Table of ionisation energy, electron affinity and band gap: films that contain titanium

The table below lists the ionisation energy, electron affinity and band gap of 11 films that contain titanium, all calculated with PBE in GPAW 26.7.0. Structure relaxation was done in an earlier step, using PBEsol.

```json
[
  {"crystal": "Hf3TiO8(010)", "crystal structure": "Immm", "film": "10.1 Å", "ionisation energy (eV)": 7.169, "electron affinity (eV)": 4.94, "band gap (eV)": 2.23},
  {"crystal": "HfTiO4(110)", "crystal structure": "Pmc2_1", "film": "7.1 Å", "ionisation energy (eV)": 7.512, "electron affinity (eV)": 4.07, "band gap (eV)": 3.44},
  {"crystal": "CaTiO3(001)", "crystal structure": "Pnma", "film": "10.7 Å", "ionisation energy (eV)": 6.134, "electron affinity (eV)": 3.33, "band gap (eV)": 2.81},
  {"crystal": "TiO2(100)", "crystal structure": "rutile", "film": "11.5 Å", "ionisation energy (eV)": 7.607, "electron affinity (eV)": 5.61, "band gap (eV)": 2.00},
  {"crystal": "Hf2TiO6(010)", "crystal structure": "–", "film": "8 Å, Ti at the surface", "ionisation energy (eV)": 4.804, "electron affinity (eV)": 2.56, "band gap (eV)": 2.25},
  {"crystal": "ZrTiO4(100)", "crystal structure": "Pmn2_1", "film": "7.8 Å", "ionisation energy (eV)": 7.319, "electron affinity (eV)": 3.61, "band gap (eV)": 3.71},
  {"crystal": "MgHfTiO5(100)", "crystal structure": "C2/m", "film": "10.0 Å", "ionisation energy (eV)": 7.366, "electron affinity (eV)": 4.79, "band gap (eV)": 2.57},
  {"crystal": "Ti2SeO3(001)", "crystal structure": "–", "film": "9 Å, Se at the surface", "ionisation energy (eV)": 6.639, "electron affinity (eV)": 4.97, "band gap (eV)": 1.67},
  {"crystal": "Sc2TiSiO7(010)", "crystal structure": "Cm", "film": "13.0 Å", "ionisation energy (eV)": 6.236, "electron affinity (eV)": 2.52, "band gap (eV)": 3.72},
  {"crystal": "ZrTiS4(010)", "crystal structure": "P2_1/m", "film": "3.7 Å", "ionisation energy (eV)": 6.341, "electron affinity (eV)": 4.94, "band gap (eV)": 1.40},
  {"crystal": "TiC(110)", "crystal structure": "zinc blende", "film": "10.0 Å", "ionisation energy (eV)": 3.584, "electron affinity (eV)": 3.33, "band gap (eV)": 0.25}
]
```

Among the crystals in the table, TiO2(100) has the highest ionisation energy at 7.607 eV, and TiC(110) has the lowest at 3.584 eV. Crystals with a larger electron affinity tend to have a higher ionisation energy as well, though not in every case. An example that goes the other way: the electron affinity of Ti2SeO3(001) (4.97 eV) is larger than that of HfTiO4(110) (4.07 eV), and still Ti2SeO3(001) has a lower ionisation energy, 6.639 eV compared with 7.512 eV.